Results for films that contain sulfur: mean nearest-neighbour distance and surface energy

For 10 films that contain sulfur, the mean nearest-neighbour distance and surface energy were calculated with Stillinger-Weber in LAMMPS and are given below.

```
crystal,crystal structure,film,mean nearest-neighbour distance (Å),surface energy (J/m²)
CdHg2Se2S(100),Cmc2_1,12.8 Å,2.5660,0.547
HgS(110),zinc blende,14.6 Å,2.5366,0.662
Cd3Hg2SeS4(11-20),R3m,8.5 Å,2.5364,0.781
Cd3SeS2(100),Imm2,10.4 Å,2.5434,0.866
Cd4HgS5(100),I-4m2,8.4 Å,2.5274,0.867
Zn2HgSeS2(100),Imm2,7.9 Å,2.4081,0.890
CdS(110),zinc blende,16.5 Å,2.5265,0.919
Zn2CdSe2S(010),Cm,8.1 Å,2.4240,0.929
Zn3SeS2(010),Imm2,17.3 Å,2.3738,1.145
ZnS(110),zinc blende,15.1 Å,2.3397,1.192
```

The largest mean nearest-neighbour distance belongs to CdHg2Se2S(100) and the smallest mean nearest-neighbour distance to ZnS(110). Mean nearest-neighbour distance and surface energy mostly move in opposite directions in this set. Compare Cd3SeS2(100) and HgS(110): mean nearest-neighbour distance 2.5434 Å and 2.5366 Å, surface energy 0.866 J/m² and 0.662 J/m². Despite the larger mean nearest-neighbour distance, Cd3SeS2(100) has the higher surface energy.